Point defects in crystals that contain tungsten and their distance to the site's neighbours and change in volume per atom

The following table contains calculated values: the distance to the site's neighbours and change in volume per atom of 6 point defects in crystals that contain tungsten, obtained with PBE+D3(BJ) in VASP 6.6.1.

\begin{tabular}{lrrrr}
\hline
crystal & crystal structure & defect & mean distance to neighbours (Å) & change in volume (\%) \\
\hline
WMoTeS3 & P3m1 & 5.56\% Bi & 2.8657 & 1.77 \\
W2Mo2TeSe7 & P3m1 & Bi-doped, cell of 36 atoms & 2.8267 & 3.31 \\
WMoTeSe3 & P3m1 & 25\% In & 2.7117 & 2.69 \\
WMoSe4 & P-3m1 & 25\% Nb & 2.5728 & 0.68 \\
Ti2WMoS8 & P3m1 & Cl-doped, cell of 36 atoms & 2.5039 & -0.67 \\
W2TeS3 & R3m & 8.33\% Cl & 2.4824 & 0.12 \\
\hline
\end{tabular}

As the distance to the site's neighbours increases, the change in volume per atom mostly increases too. WMoTeS3 with 5.56% Bi and Bi-doped W2Mo2TeSe7 form an exception: with distance to the site's neighbours values of 2.8657 Å and 2.8267 Å, the change in volume per atom of WMoTeS3 with 5.56% Bi (1.77 %) is smaller than that of Bi-doped W2Mo2TeSe7 (3.31 %). The distance to the site's neighbours is largest for WMoTeS3 with 5.56% Bi, at 2.8657 Å, and smallest for W2TeS3 with 8.33% Cl, at 2.4824 Å.